# Calculated lattice parameter b, shear modulus and maximum zone-centre phonon frequency without LO shift of crystals of space group P2/m that contain nitrogen

For 11 crystals of space group P2/m that contain nitrogen, VASP calculations at the PBEsol level give the lattice parameter b, shear modulus and maximum zone-centre phonon frequency without LO shift shown below.

```
crystal    b (Å)  shear modulus (GPa)  max. phonon at Γ, no LO shift (cm⁻¹)
Y2GaInN4    3.36                   65                                 600.9
Y3Sc2InN6   3.33                  118                                 617.5
YSc2InN4    3.28                  125                                 610.2
Y2ScGaN4    3.26                  100                                 615.8
LuSc2InN4   3.25                  133                                 609.9
Y2ScAlN4    3.24                  118                                 637.5
YGa2InN4    3.24                   55                                 606.0
YSc2GaN4    3.20                  118                                 657.2
YSc2AlN4    3.18                  138                                 685.8
Sc2AlInN4   3.14                  130                                 676.8
ScAl2GaN4   2.99                  165                                 714.8
```

The highest maximum zone-centre phonon frequency without LO shift belongs to ScAl2GaN4 (714.8 cm⁻¹), the lowest to Y2GaInN4 (600.9 cm⁻¹). By and large, the crystals with the larger lattice parameter b are those with the lower maximum zone-centre phonon frequency without LO shift. Against this tendency, the lattice parameter b of Y3Sc2InN6 exceeds that of YGa2InN4 (3.33 Å against 3.24 Å), while its maximum zone-centre phonon frequency without LO shift is higher: 617.5 cm⁻¹ against 606.0 cm⁻¹. Maximum zone-centre phonon frequency without LO shift falls at each step down the group: YSc2AlN4 685.8 cm⁻¹, YSc2GaN4 657.2 cm⁻¹, YSc2InN4 610.2 cm⁻¹.